Elastic constant C12, density of states near the Fermi level, mean nearest-neighbour distance and maximum zone-centre phonon frequency without LO shift in a set of crystals with the rock-salt structure

Using VASP 6.6.1 with r2SCAN, we calculated the elastic constant C12, density of states near the Fermi level, mean nearest-neighbour distance and maximum zone-centre phonon frequency without LO shift for 8 crystals with the rock-salt structure. The table shows what came out.

```
crystal  C12 (GPa)  DOS within 0.2 eV of the Fermi level (states/eV per atom)  mean nearest-neighbour distance (Å)  max. phonon at Γ, no LO shift (cm⁻¹)
InSb         22.59                                                        0.6                                 3.04                                  99.8
ThC          93.84                                                        0.4                                 2.68                                 115.5
InC          93.62                                                        0.5                                 2.40                                 349.5
CdSe         45.68                                                        0.2                                 2.85                                  90.6
WC          193.33                                                        0.5                                 2.19                                 379.6
ScP          39.63                                                        0.1                                 2.66                                 304.9
HfB          64.28                                                        0.5                                 2.41                                 455.0
ThN         109.46                                                        0.5                                 2.58                                 359.1
```

WC has the highest elastic constant C12 here, 193.33 GPa, while InSb has the lowest elastic constant C12, 22.59 GPa. As a rule of thumb for this table, the mean nearest-neighbour distance is smaller in crystals whose elastic constant C12 is higher. ThC and HfB go against this. Although ThC has the higher elastic constant C12 of the two, 93.84 GPa against 64.28 GPa, its mean nearest-neighbour distance is larger, 2.68 Å against 2.41 Å. Likewise, ThN has a higher elastic constant C12 than InC (109.46 GPa and 93.62 GPa, respectively), while its mean nearest-neighbour distance is larger (2.58 Å against 2.40 Å).